For this part of the report we calculated the density of states near the Fermi level, distance to the site's neighbours, substitution energy and change in volume per atom of 12 point defects in crystals that contain tin using PBEsol in the unnamed plane-wave code, and the results are collected in the table.

```
crystal,crystal structure,defect,DOS within 0.4 eV of the Fermi level (states/eV per atom),mean distance to neighbours (Å),substitution energy (eV),change in volume (%)
Si2GeSnC2,I-4m2,"Bi-doped, cell of 30 atoms",0.2,2.5278,2.20,2.358
Ti2Sn,P6_3/mmc,"Zr-doped, cell of 36 atoms",0.9,3.0359,-0.25,0.861
AuPdSn8,C222,"Bi-doped, cell of 30 atoms",0.4,3.0173,0.23,0.629
CuAuSn2,P3m1,"Li-doped, cell of 36 atoms",0.3,2.7074,-0.36,0.299
In3Au4Sn3,P3m1,"Ag-doped, cell of 30 atoms",0.4,2.8449,0.55,0.023
Ba5Ga5Sn,P-6m2,"Sr-doped, cell of 33 atoms",0.4,3.4995,0.12,-0.610
Si2GeSn,P3m1,"P-doped, cell of 36 atoms",0.2,2.4896,-0.12,-0.618
Ir5Sn7,I4mm,"Al-doped, cell of 36 atoms",0.4,2.9224,-0.42,-0.870
Nb3Sn,Pm-3n,"Ge-doped, cell of 32 atoms",1.1,2.8519,-0.47,-1.012
Cu2AgSn,Pmn2_1,"Ge-doped, cell of 32 atoms",0.3,2.7333,0.21,-1.169
Rh2Sn,Pnma,"Al-doped, cell of 24 atoms",0.7,2.6606,-0.75,-1.619
Ba5Sn3,I4/mcm,"As-doped, cell of 32 atoms",0.6,3.5553,-0.64,-1.699
```

Most of the time, the crystals whose change in volume per atom is larger are also the ones whose substitution energy is higher. One case that goes against this is Li-doped CuAuSn2 compared with Ge-doped Cu2AgSn. With a change in volume per atom of 0.299 % against -1.169 %, Li-doped CuAuSn2 has the larger change in volume per atom, but its substitution energy of -0.36 eV is lower than the 0.21 eV of Ge-doped Cu2AgSn. Zr-doped Ti2Sn and Ag-doped In3Au4Sn3 also break the pattern: Zr-doped Ti2Sn has the larger change in volume per atom (0.861 % against 0.023 %), yet its substitution energy of -0.25 eV is lower than the 0.55 eV of Ag-doped In3Au4Sn3. The highest substitution energy we found belongs to Bi-doped Si2GeSnC2, at 2.20 eV. The lowest belongs to Al-doped Rh2Sn, at -0.75 eV. We consider neutral defects only, with energies taken relative to the pure elements as the source and sink of atoms.